**Calculated mean nearest-neighbour distance and surface energy for films that contain aluminium**

The data set contains 15 films that contain aluminium. For each, the mean nearest-neighbour distance and surface energy were calculated with PET-OMAD-S, using UPET.

| crystal | crystal structure | film | mean nearest-neighbour distance (Å) | surface energy (J/m²) |
|---|---|---|---|---|
| AlPO4(110) | C222_1 | 10.2 Å | 1.58 | 0.898 |
| YAlO3(11-20) | R-3c | 10.5 Å | 1.93 | 1.378 |
| Al2GaN3(11-20) | P-3m1 | 4.4 Å | 1.99 | 2.974 |
| InAlN2(11-20) | R-3m | 4.6 Å | 2.07 | 2.117 |
| Al4GaAs2P3(100) | Imm2 | 4.0 Å | 2.32 | 0.744 |
| Al4GaP5(11-20) | R3m | 5.8 Å | 2.33 | 1.041 |
| ScAl2P3(11-20) | P-6m2 | 3.6 Å | 2.40 | 0.748 |
| Al4CuPt(11-20) | R-3m | 6.2 Å | 2.46 | 1.430 |
| Al5SbAs4(11-20) | R3m | 6.1 Å | 2.47 | 0.736 |
| Al2Ga2InAs5(010) | Imm2 | 6.1 Å | 2.47 | 0.693 |
| TiAlRu2(110) | P4/mmm | 8.5 Å | 2.56 | 2.560 |
| TiAl3(100) | I4/mmm | 3.8 Å | 2.65 | 1.833 |
| AlPt3(101) | I4/mcm | 6.7 Å | 2.69 | 1.699 |
| AlAg3(100) | I4/mmm | 8.0 Å | 2.75 | 1.219 |
| Al5Cd(001) | P2/m | 21.6 Å | 2.85 | 0.930 |

Within the table, the mean nearest-neighbour distance is largest for Al5Cd(001), at 2.85 Å, and smallest for AlPO4(110), at 1.58 Å. In this table, the surface energy and the mean nearest-neighbour distance show no clear relation.